Table of transverse speed of sound and bulk modulus for crystals of space group R3

Below are 7 crystals of space group R3 with their transverse speed of sound and bulk modulus. I computed every value in SevenNet at the SevenNet-l3i5+D3(BJ) level.

```
crystal    transverse speed of sound (km/s)  bulk modulus (GPa)
HfZn2SiO6                             3.699               217.8
Mg2TiSiO6                             4.929               187.5
Sc2GaInO6                             3.623               179.0
Sc3InO6                               3.867               172.6
ScGa2InO6                             3.418               167.1
MgCdGe2O6                             3.447               161.9
Y2ScInO6                              3.367               148.6
```

Most crystals with a higher bulk modulus also come out with a higher transverse speed of sound. This does not hold for HfZn2SiO6 and Mg2TiSiO6: HfZn2SiO6 has the higher bulk modulus of the two, 217.8 GPa against 187.5 GPa, and still the lower transverse speed of sound, 3.699 km/s against 4.929 km/s. The bulk modulus ranges from 148.6 GPa for Y2ScInO6 up to 217.8 GPa for HfZn2SiO6.